Table of distance to the site's neighbours, substitution energy and change in volume per atom for point defects in crystals that contain copper

The following 8 point defects in crystals that contain copper were calculated with SevenNet-0. The program was SevenNet 0.13.0. The table shows their distance to the site's neighbours, substitution energy and change in volume per atom.

```
crystal   crystal structure                                                              defect  mean distance to neighbours (Å)  substitution energy (eV)  change in volume (%)
Cu                      fcc                                          Pd-doped, cell of 27 atoms                            2.598                    -0.338                  1.28
AlCuSe2               I-42d                                          Br-doped, cell of 32 atoms                            2.920                     0.474                  1.16
Al6CuAg              P4/mmm                                          Fe-doped, cell of 32 atoms                            2.719                    -0.730                 -1.29
Al5CuWMo             P4/mmm                                          Ta-doped, cell of 32 atoms                            2.815                     0.378                  0.62
MgCuO2               P2_1/m                                          In-doped, cell of 32 atoms                            2.149                    -1.653                 -0.11
Cu3Ag3N2              P-4m2                                          Pb-doped, cell of 32 atoms                            2.605                     0.246                  2.35
Cu2O               P4_2/nnm  F-doped, +0.8% biaxial strain in the (001) plane, cell of 24 atoms                            1.920                     0.290                  0.78
LuInCu2             Heusler                                          Zn-doped, cell of 32 atoms                            2.728                     0.298                 -1.26
```

- Among these crystals, the distance to the site's neighbours of Br-doped AlCuSe2 is largest, namely 2.920 Å. That of F-doped Cu2O is smallest, namely 1.920 Å.
- The distance to the site's neighbours and the substitution energy tend to rise together. Where the distance to the site's neighbours is larger, the substitution energy is mostly higher too.
- Not every pair follows this. Fe-doped Al6CuAg has a distance to the site's neighbours of 2.719 Å, and F-doped Cu2O one of 1.920 Å. The substitution energy of Fe-doped Al6CuAg is lower, however, at -0.730 eV compared with 0.290 eV.

All defects considered here are neutral. Energies are given for atoms exchanged with the pure elements.